The table lists elastic constant C12, elastic constant C33 and formation energy for 10 crystals that contain magnesium, calculated at the PET-MAD-S 1.6 level with UPET.

| crystal | C12 (GPa) | C33 (GPa) | formation energy (eV/atom) |
|---|---|---|---|
| MgGeN2 (P3m1) | 90.5 | 311 | -0.5453 |
| MgAl7 (R-3m) | 53.5 | 134 | 0.0200 |
| MgPbSeS (R3m) | 36.3 | 104 | -1.0929 |
| SrMgSe2 (R-3m) | 36.3 | 98 | -1.8905 |
| Mg2BeCd4Se7 (R3m) | 39.0 | 96 | -0.9411 |
| Mg2CdTe2Se (P3m1) | 29.5 | 70 | -1.0205 |
| Mg2CdBi2 (P-3m1) | 43.6 | 70 | -0.1602 |
| MgCd4Se5 (I-4m2) | 28.5 | 59 | -0.9046 |
| Mg3Hg2Se5 (I-4m2) | 27.8 | 58 | -0.9797 |
| BaYMg4 (P-6m2) | 15.7 | 49 | -0.0796 |

Extremes of formation energy: MgAl7 at 0.0200 eV/atom and SrMgSe2 at -1.8905 eV/atom. Across the table, the elastic constant C12 gives little indication of the formation energy.